We calculated the band gap, formation energy, density and volume per atom of 10 crystals that contain oxygen with r2SCAN, running the calculations in the unnamed code. The table gathers the results.

```
crystal	structure	band gap (eV)	formation energy (eV/atom)	density (g/cm³)	volume per atom (Å³)
Sc7Ga5Ge6O30	P1	4.02	-2.61	4.6	12.004
LaLuY2O6	I-42m	3.32	-3.46	6.6	14.698
NaTaO3	cubic perovskite	2.81	-2.87	6.8	12.273
ZrHf2SnPb4O12	Amm2	2.73	-2.45	9.3	14.218
SrHfAl2O6	P4/mmm	2.61	-3.20	6.9	9.958
Ba4PbO5	I4/m	2.50	-2.43	6.8	20.520
Ir3RuO8	Immm	0.00	-1.02	10.6	10.556
In3Cu5O4	C2/m	0.00	-0.47	6.3	16.039
AlRuO3	cubic perovskite	0.00	-1.42	5.9	9.863
Zr2Ge2SeO	P4mm	0.00	-1.30	6.8	17.161
```

There is a tendency here, though not a strict law. A larger band gap generally goes with a lower formation energy. Sc7Ga5Ge6O30 and SrHfAl2O6 run against this tendency. Sc7Ga5Ge6O30 has the larger band gap of the two (4.02 eV and 2.61 eV), while its formation energy is higher (-2.61 eV/atom and -3.20 eV/atom).